Outward shift of the neighbours, defect formation energy and gap between filled and empty levels for a set of point defects in crystals that contain aluminium

The table lists the outward shift of the neighbours, defect formation energy and gap between filled and empty levels of 8 point defects in crystals that contain aluminium. All values were calculated with r2SCAN in the unnamed code.

| crystal | crystal structure | defect | mean outward shift of neighbours (Å) | defect formation energy (eV) | gap between filled and empty levels (eV) |
|---|---|---|---|---|---|
| Al2In2P3N | P3m1 | N-on-P antisite (next to 4 Al), cell of 32 atoms | -0.32 | 0.3 | 0.000 |
| Ba2TaAlO6 | P4/mmm | Ba vacancy, cell of 39 atoms | 0.03 | 8.9 | 0.000 |
| AlGaIn4As6 | Cm | In vacancy (site 2 of 2), cell of 35 atoms | -0.23 | 4.0 | 0.000 |
| AlGa3In3Sb7 | R3m | In-on-Ga antisite (site 2 of 3), cell of 42 atoms | 0.13 | -0.1 | 0.000 |
| Al2In5P5N2 | Imm2 | In-on-Al antisite (next to 4 P), cell of 28 atoms | 0.14 | 0.9 | 0.179 |
| Al2Ga3Sb4As | Imm2 | Ga-on-Al antisite (next to 2 As and 2 Sb), cell of 50 atoms | 0.00 | 0.2 | 0.653 |
| AlGa3In2As6 | Cm | Ga-on-In antisite (site 1 of 2), cell of 36 atoms | -0.14 | -0.2 | 0.659 |
| Zn3AlInO6 | R3m | O vacancy (site 3 of 6), cell of 32 atoms | -0.14 | 4.8 | 1.038 |

We find no clear link between the defect formation energy and the outward shift of the neighbours here. At 0.14 Å, the outward shift of the neighbours of the In-on-Al antisite in Al2In5P5N2 is the largest in the set. The outward shift of the neighbours of the N-on-P antisite in Al2In2P3N is the smallest, at -0.32 Å.

Each defect is neutral, and its energy is for atoms exchanged with the pure elements.